Results for crystals of space group P4/mmm that contain lead: Debye temperature and shear modulus

We calculate the Debye temperature and shear modulus of 11 crystals of space group P4/mmm that contain lead with PBEsol, using VASP, and collect the values in the table below. Unlike the other columns, the mean atomic mass requires no calculation beyond the formula.

```
crystal    mean atomic mass (u)  elastic Debye temperature (K)  shear modulus (GPa)
CdPb                        160                         108.58                    9
BaPbTe2                     150                         163.55                   18
BaPbSe2                     126                         194.95                   23
CaPbTe2                     126                         199.06                   24
LaPdPb2                     165                         177.56                   26
CaPbSe2                     101                         241.51                   30
SnPbSe2                     121                         222.36                   30
CdPbS2                       96                         247.60                   31
CaPbS2                       78                         289.39                   34
SrPbO2                       82                         320.47                   49
TiSiPb2O6                    59                         529.74                  112
```

Crystals with a higher shear modulus mostly have a higher Debye temperature as well. Counter to this tendency, the Debye temperature of LaPdPb2 (177.56 K) is lower than that of BaPbSe2 (194.95 K), even though the shear modulus of LaPdPb2 is higher (26 GPa vs 23 GPa). The shear modulus ranges from 9 GPa for CdPb to 112 GPa for TiSiPb2O6. In the series CaPbS2 34 GPa, CaPbSe2 30 GPa, CaPbTe2 24 GPa, one element moves down its group from entry to entry, and the shear modulus decreases every time.